# Table of density, maximum zone-centre phonon frequency without LO shift and volume per atom for crystals of space group P-43m

Below are calculated values of density, maximum zone-centre phonon frequency without LO shift and volume per atom for 9 crystals of space group P-43m. The calculations used PBEsol in VASP. The mean atomic mass is given for reference. It follows from the formula alone.

\begin{tabular}{lrrrr}
\hline
crystal & mean atomic mass (u) & density (g/cm³) & max. phonon at Γ, no LO shift (cm⁻¹) & volume per atom (Å³) \\
\hline
Cu4NF & 48 & 5.91 & 697.8 & 13.44 \\
Cu4HN & 45 & 7.02 & 1373.4 & 10.61 \\
Ga4SbAs3 & 78 & 5.38 & 248.7 & 24.12 \\
K4SnTe4 & 87 & 3.59 & 182.5 & 40.39 \\
Mg4TiN4 & 22 & 3.01 & 625.3 & 12.34 \\
Cu4NCl & 51 & 5.32 & 691.5 & 15.79 \\
Rb4ZrSe4 & 83 & 3.75 & 271.9 & 36.88 \\
Mg4HfN4 & 37 & 4.73 & 672.8 & 12.95 \\
Mg4ZrN4 & 27 & 3.44 & 661.5 & 13.12 \\
\hline
\end{tabular}

Of all entries, Cu4HN shows the highest maximum zone-centre phonon frequency without LO shift (1373.4 cm⁻¹). The lowest maximum zone-centre phonon frequency without LO shift belongs to K4SnTe4 (182.5 cm⁻¹). The maximum zone-centre phonon frequency without LO shift tends to fall as the volume per atom rises. Some crystals do not follow this.

Compare Cu4NF with Mg4TiN4. The volume per atom of Cu4NF is larger, at 13.44 Å³ versus 12.34 Å³. Its maximum zone-centre phonon frequency without LO shift, at 697.8 cm⁻¹ versus 625.3 cm⁻¹, is higher all the same. Cu4NCl too goes against the tendency when set beside Mg4ZrN4. It has the larger volume per atom of the two, 15.79 Å³ compared with 13.12 Å³ for Mg4ZrN4. Its maximum zone-centre phonon frequency without LO shift, 691.5 cm⁻¹, is higher than the 661.5 cm⁻¹ found for Mg4ZrN4. Along Mg4TiN4 625.3 cm⁻¹, Mg4ZrN4 661.5 cm⁻¹, Mg4HfN4 672.8 cm⁻¹, only one element changes, each time to the next one down its group. The maximum zone-centre phonon frequency without LO shift grows with each step. The 6 crystals that contain nitrogen have a mean maximum zone-centre phonon frequency without LO shift of 787.0 cm⁻¹. The others have a mean of 234.4 cm⁻¹.